We calculated the net spin moment per atom, degree of spin polarisation near the Fermi level and density of states near the Fermi level of 15 crystals that contain iron with PBE, using SIESTA 5.4.2. The results are collected in the table. Structural relaxation was done beforehand, with PBEsol.

```
crystal      structure  net moment per atom (μB)  degree of spin polarisation (%)  DOS within 0.2 eV of the Fermi level (states/eV per atom)
FeMoB2          Pmc2_1                       0.4                             38.4                                                       0.57
FePdB2            Imma                       0.2                             52.1                                                       0.46
Fe4P             Pm-3m                       1.9                             67.6                                                       0.97
AlFe2Ir         P4/mmm                       1.1                             38.7                                                       0.81
FeNi3             Pmmn                       1.2                             61.8                                                       0.84
TlFeNiS2         I-4m2                       0.4                             43.9                                                       0.57
AlFe2Rh         P4/mmm                       1.1                             37.4                                                       0.71
Fe6PdPt         P4/mmm                       2.1                             66.6                                                       1.03
Fe3NiB4           Imm2                       0.4                             57.8                                                       0.49
Fe5Ni             Cmmm                       2.0                             10.6                                                       1.00
Fe2O3             R-3c                       0.4                             97.0                                                       0.79
KFe2As2         I4/mmm                       0.3                             67.2                                                       0.82
Fe4Ni             C2/m                       2.2                             39.1                                                       0.89
Fe3Ni2Rh          P3m1                       1.7                             59.9                                                       0.80
Fe2CoPt2Ir3       Pmm2                       1.0                             14.3                                                       0.97
```

There is a tendency for the net spin moment per atom to be larger when the density of states near the Fermi level is higher. The tendency does not hold for KFe2As2 and AlFe2Rh. With 0.82 states/eV per atom against 0.71 states/eV per atom, KFe2As2 has the higher density of states near the Fermi level, but with 0.3 μB against 1.1 μB, its net spin moment per atom is smaller. The density of states near the Fermi level hardly differs between Fe2O3 (0.79 states/eV per atom) and Fe3Ni2Rh (0.80 states/eV per atom), while the net spin moment per atom does: 0.4 μB for Fe2O3, 1.7 μB for Fe3Ni2Rh. The largest net spin moment per atom in the table belongs to Fe4Ni, at 2.2 μB. The smallest belongs to FePdB2, at 0.2 μB. If we separate the 3 crystals that contain boron from the rest, their mean net spin moment per atom is 0.3 μB, against 1.3 μB for the rest.